Computed band gap and electron affinity of sheets that contain aluminium

Below are the band gap and electron affinity of 6 sheets that contain aluminium. All values were calculated with LDA using GPAW. Relaxation of the structures had been done with PBEsol in advance.

| crystal | band gap (eV) | electron affinity (eV) |
|---|---|---|
| Al4PN3 | 1.689 | 3.317 |
| AlP | 2.233 | 3.225 |
| AlN | 3.597 | 1.986 |
| Al2PN | 1.003 | 3.829 |
| AlBAs2 | 1.393 | 3.805 |
| Al4P3N | 1.143 | 4.205 |

Crystals with a larger electron affinity mostly have a smaller band gap. Compared with Al2PN, Al4P3N has the larger electron affinity (4.205 eV against 3.829 eV), yet its band gap, at 1.143 eV against 1.003 eV, is larger.